**Calculated transverse speed of sound, Poisson's ratio and shear modulus of crystals that contain vanadium**

Listed: 10 crystals that contain vanadium, with their transverse speed of sound, Poisson's ratio and shear modulus from PET-OMat-S calculations in UPET.

```
crystal  structure  transverse speed of sound (km/s)  Poisson's ratio  shear modulus (GPa)
TaV2W      Heusler                               1.5             0.43                   29
TiV2Fe3      P-3m1                               2.9             0.36                   59
NbVO4       I4_1md                               3.9             0.32                   77
Hf3VO8        Pmmm                               3.4             0.32                  108
Hf4VN3    P6_3/mmc                               2.6             0.30                   82
NbV3O8        P2/m                               4.5             0.29                   93
Zr3VN4        Cmmm                               4.3             0.27                  126
NbVN2         Imm2                               5.5             0.22                  219
V7WN8        P-3m1                               5.6             0.21                  238
VW2Si6        Immm                               4.3             0.20                  151
```

The Poisson's ratio is highest for TaV2W (0.43) and lowest for VW2Si6 (0.20). The Poisson's ratio tends to be lower where the shear modulus is higher. Counterexample: Hf3VO8 and Hf4VN3. Shear modulus: 108 GPa and 82 GPa. Poisson's ratio: 0.32 and 0.30. So Hf3VO8 has the higher shear modulus and yet the higher Poisson's ratio. Mean Poisson's ratio: 0.25 for the 4 crystals that contain nitrogen, 0.32 for the rest.